### Densities of states near the Fermi level for crystals that contain sulfur

We calculated the densities of states near the Fermi level of 9 crystals that contain sulfur at the r2SCAN level with GPAW. The values are listed in the table below. All calculations used structures that had been relaxed beforehand with PBE+D3(BJ). Unlike the other columns, the mean atomic mass is obtained from the formula alone and not from the calculations.

```
crystal     structure  mean atomic mass (u)  DOS within 0.2 eV of the Fermi level (states/eV per atom)
NbS2         P6_3/mmc                 52.34                                                       0.84
TaMoTeS3         P3m1                 83.45                                                       0.45
TaSn2Se3S3       P3m1                 83.50                                                       0.23
ReMoSe2S2          Cm                 84.04                                                       0.41
TaBiS4          P-6m2                 86.36                                                       0.70
TaSnTeS3         P3m1                 87.24                                                       0.46
ReSnSe2S2        P3m1                 87.83                                                       0.38
ZrWTe2S2        P-6m2                 99.06                                                       0.51
ReSeS           P-6m2                 99.08                                                       0.83
```

The values of density of states near the Fermi level span the interval between 0.23 states/eV per atom, for TaSn2Se3S3, and 0.84 states/eV per atom, for NbS2. For the crystals considered here, knowing the mean atomic mass gives little indication of the density of states near the Fermi level. The 3 crystals that contain tin have a mean density of states near the Fermi level of 0.36 states/eV per atom, compared with 0.62 states/eV per atom for the remainder.